The elastic constant C44, Poisson's ratio, elastic constant C13 and elastic constant C33 of 11 crystals of space group P-4m2 were calculated with PET-OMat-S+D3(BJ) by means of UPET. The values are reported in the table below.

| crystal | C44 (GPa) | Poisson's ratio | C13 (GPa) | C33 (GPa) |
|---|---|---|---|---|
| ZrTiCo2Sb2 | 67.1 | 0.2641 | 75.15 | 288.37 |
| ZrTiCo2Bi2 | 51.7 | 0.2790 | 67.13 | 261.66 |
| Ga3InN4 | 120.8 | 0.2644 | 124.00 | 235.52 |
| YScN2 | 56.5 | 0.3696 | 116.94 | 140.72 |
| Al3CuP2Se2 | 48.0 | 0.3000 | 63.02 | 111.54 |
| AlInP2 | 48.9 | 0.2933 | 60.53 | 105.35 |
| Zn2SeS | 42.3 | 0.3075 | 56.68 | 93.56 |
| Ga3InSb4 | 33.7 | 0.2759 | 36.95 | 68.93 |
| AlGaIn2Sb4 | 29.1 | 0.2960 | 36.10 | 62.08 |
| Cd2TeS | 16.7 | 0.3735 | 41.28 | 57.63 |
| CsRbMgSe2 | 9.3 | 0.3314 | 17.43 | 41.00 |

Crystals with a higher elastic constant C44 tend to have a higher elastic constant C33 as well. An exception is provided by Ga3InN4 and ZrTiCo2Sb2. The elastic constant C44 is higher for Ga3InN4, at 120.8 GPa compared with 67.1 GPa, yet the elastic constant C33 of Ga3InN4 is lower, at 235.52 GPa compared with 288.37 GPa. The values of the elastic constant C33 extend from 41.00 GPa, obtained for CsRbMgSe2, up to 288.37 GPa, obtained for ZrTiCo2Sb2.